# Formation energy, density and volume per atom of crystals that contain tin

Values of formation energy, density and volume per atom were computed with PBEsol in VASP for 19 crystals that contain tin. They are listed below. Values of the mean atomic mass follow from the composition and were not obtained from the calculations.

```
crystal               formation energy (eV/atom)  density (g/cm³)  mean atomic mass (u)  volume per atom (Å³)
Si3Sn2Pb3 (R3m)                             0.26             7.08                   118                27.641
Sn4BS2N (P-3m1)                             0.13             6.44                    70                18.168
Si5Sn7 (C2)                                 0.12             4.81                    81                27.966
Cd3Au9SnPb2 (R3)                           -0.07            13.79                   176                21.225
CdSnAsP (I2_12_12_1)                       -0.08             5.28                    84                26.502
Hg3Pt3Sn2 (Pm)                             -0.18            14.80                   178                19.980
MgGe2SnN4 (Cm)                             -0.21             5.36                    43                13.323
TiCuSn (P6_3mc)                            -0.28             7.78                    77                16.377
Sn4Te3S (Pm)                               -0.31             6.24                   111                29.574
MoSnTe2S2 (Imm2)                           -0.32             5.41                    89                27.341
ZnHgSnSe4 (I-4)                            -0.37             6.20                   100                26.808
Ca2SiSnP4 (I-4)                            -0.58             3.14                    44                23.209
Tl2SnPbI6 (P4/mmm)                         -0.60             5.41                   150                45.959
AgSnBO4 (I-4)                              -1.51             5.42                    43                13.195
GeSnO4 (P-4m2)                             -1.51             6.64                    43                10.644
MgSnO2 (Pmn2_1)                            -1.82             4.98                    44                14.579
CsLaSn2O6 (P4/mmm)                         -2.18             7.24                    61                13.877
Hf2GeSnO8 (P2/m)                           -2.67             8.06                    56                11.613
Ca2ZrSnO6 (Pm)                             -2.76             4.69                    39                13.677
```

Tl2SnPbI6 has the largest volume per atom (45.959 Å³) and GeSnO4 the smallest (10.644 Å³). The volume per atom and the mean atomic mass tend to increase together: crystals with a larger volume per atom mostly have a higher mean atomic mass. The trend is broken by Si5Sn7 and Hg3Pt3Sn2. With 27.966 Å³, Si5Sn7 has a larger volume per atom than Hg3Pt3Sn2 with 19.980 Å³, but the mean atomic mass of Si5Sn7 (81 u) is lower than that of Hg3Pt3Sn2 (178 u). For the 3 crystals that contain lead, the mean volume per atom is 31.608 Å³. The rest have a mean of 19.177 Å³.